**Crystals that contain tantalum: minimum direct gaps**

This entry covers 10 crystals that contain tantalum. Their minimum direct gaps were calculated with HSE06@PBE, using GPAW. PBE was used for the preceding structure relaxation. Mean atomic masses are taken from the formulas.

| crystal | mean atomic mass (u) | minimum direct gap (eV) |
|---|---|---|
| TaNbH2O6 (R-3) | 37 | 4.48 |
| Na2TaNbO6 (R-3) | 42 | 4.11 |
| TaAlO4 (Pc) | 45 | 5.26 |
| TaNbO5 (Cm) | 51 | 4.83 |
| TaSbO5 (C2/m) | 55 | 3.74 |
| YTaO4 (C2/m) | 56 | 6.21 |
| Ba2TaAlO6 (Fm-3m) | 58 | 5.37 |
| Ba2LaTaO6 (C2/m) | 69 | 5.47 |
| LuTaO4 (I-4m2) | 70 | 5.02 |
| Ba2TaBiO6 (C2/m) | 76 | 3.75 |

Knowing the mean atomic mass of a crystal in this table says little about its minimum direct gap. TaSbO5 and YTaO4 have nearly the same mean atomic mass, at 55 u and 56 u. Their minimum direct gap differs clearly, at 3.74 eV and 6.21 eV. Of all entries, YTaO4 shows the largest minimum direct gap (6.21 eV). The smallest minimum direct gap belongs to TaSbO5 (3.74 eV).